# Calculated bulk modulus and longitudinal speed of sound of crystals that contain niobium

The table lists the bulk modulus and longitudinal speed of sound of 10 crystals that contain niobium, calculated with optB88-vdW in CP2K 2026.2.

```
crystal   structure  bulk modulus (GPa)  longitudinal speed of sound (km/s)
NbC       rock salt               297.6                                8.57
NbMoN2        P-6m2               324.3                                8.22
NbN       NiAs type               308.7                                8.17
NbN       rock salt               306.4                                7.67
TaNbC2       P4/mmm               311.2                                7.27
NbP          I4_1md               183.3                                7.13
NbAs         I4_1md               155.7                                5.83
NbZn3    Cu3Au type               120.6                                5.23
TaNb      CsCl type               182.3                                4.36
KNbCl6        F-43m                15.3                                3.09
```

Crystals with a higher longitudinal speed of sound mostly have a higher bulk modulus as well. NbC and TaNbC2 go against this. NbC has the higher longitudinal speed of sound (8.57 km/s against 7.27 km/s), yet its bulk modulus is lower: 297.6 GPa against 311.2 GPa. TaNbC2 and NbP have nearly the same longitudinal speed of sound (7.27 km/s and 7.13 km/s) but clearly different bulk moduli: 311.2 GPa and 183.3 GPa. Bulk modulus: maximum 324.3 GPa (NbMoN2), minimum 15.3 GPa (KNbCl6).